The formation energy, lattice parameter a and density of 9 crystals of the CsCl type were calculated with GPAW at the PW91 level and are collected in the table.

```
crystal  formation energy (eV/atom)  a (Å)  density (g/cm³)
SiPb                         0.5891   3.64              8.1
CoPt                         0.0962   3.02             15.3
IrSi                        −0.2002   3.01             13.4
NiSi                        −0.2304   2.84              6.3
RuSi                        −0.5607   2.94              8.4
TlI                         −0.7315   4.26              7.1
KI                          −1.5702   4.33              3.4
RbI                         −1.6085   4.48              3.9
CsI                         −1.6796   4.66              4.3
```

The density generally follows the formation energy: where one is higher, the other is usually higher. One exception is SiPb, whose formation energy of 0.5891 eV/atom is higher than the −0.2002 eV/atom of IrSi, whilst its density, 8.1 g/cm³, is lower than 13.4 g/cm³. The formation energy decreases step by step along KI −1.5702 eV/atom, RbI −1.6085 eV/atom, CsI −1.6796 eV/atom, in which only one element changes down its group. Averaged over the 4 crystals that contain iodine, the formation energy is −1.3975 eV/atom. For the others it is −0.0612 eV/atom.

As is usual with PW91, volumes come out a little large and densities a little low.